Computed values for elemental crystals: volume per atom and density

The table lists the volume per atom and density of 6 elemental crystals. The values were calculated with MS2 in VASP 6.6.1.

```
crystal   volume per atom (Å³)  density (g/cm³)
Sb (fcc)                  25.8            7.823
Sc (bcc)                  25.2            2.962
Mg (bcc)                  22.6            1.788
Mo (bcc)                  15.6           10.227
Pd (fcc)                  14.6           12.093
Rh (fcc)                  13.6           12.522
```

Crystals with a higher density mostly have a smaller volume per atom. Compare Sb and Mg. The density is 7.823 g/cm³ for Sb and 1.788 g/cm³ for Mg. The volume per atom is 25.8 Å³ for Sb and 22.6 Å³ for Mg. So Sb has the higher density but the larger volume per atom.

In Sb, each atom occupies more space than in Mg. Even so, Sb is denser. Its atoms weigh 121.76 u on average, while those of Mg weigh 24.30 u. As density is mass per volume, the heavier atoms account for the difference. The volume per atom ranges from 13.6 Å³ for Rh to 25.8 Å³ for Sb.